The following density, volume per atom and net spin moment per atom of 6 crystals that contain platinum were calculated with SIESTA at the AM05 level.

```
crystal	structure	density (g/cm³)	volume per atom (Å³)	net moment per atom (μB)
Fe4Co3Pt	P4/mmm	10.685	11.6	2.0
Fe3Pt	Cu3Au type	12.231	12.3	2.0
Fe2Pt	P-3m1	13.139	12.9	1.9
FePt	CsCl type	15.218	13.7	1.7
Ni2Pt	P-3m1	14.188	12.2	0.6
NiPt	R-3m	16.291	12.9	0.5
```

A larger net spin moment per atom generally goes with a lower density across these crystals. FePt and Ni2Pt go against this tendency: FePt has the larger net spin moment per atom (1.7 μB against 0.6 μB), yet its density is higher (15.218 g/cm³ against 14.188 g/cm³).